Table of elastic constant C11 and linear thermal expansion coefficient at 300 K for crystals of space group P2_13

The table lists elastic constant C11 and linear thermal expansion coefficient at 300 K for 8 crystals of space group P2_13, calculated with PET-OMAD-S in UPET 0.3.1.

| crystal | C11 (GPa) | linear thermal expansion at 300 K (×10⁻⁶/K) |
|---|---|---|
| NiAsSe | 200.6 | 12.3 |
| GaRh | 257.1 | 11.8 |
| PdAsS | 175.7 | 8.8 |
| AlRu | 289.8 | 8.6 |
| TiSO | 234.3 | 7.3 |
| IrSbTe | 242.8 | 6.9 |
| HfSO | 213.5 | 6.4 |
| ZrSO | 199.1 | 5.2 |

The table shows no clear relation between linear thermal expansion coefficient at 300 K and elastic constant C11. Moving down the group, as in TiSO 234.3 GPa, ZrSO 199.1 GPa, HfSO 213.5 GPa, the elastic constant C11 does not follow a single direction.

Mean elastic constant C11: 205.7 GPa for the 4 crystals that contain sulfur, 247.6 GPa for the remaining ones. Of all entries, AlRu reaches the highest elastic constant C11, 289.8 GPa, while PdAsS has the lowest elastic constant C11, 175.7 GPa.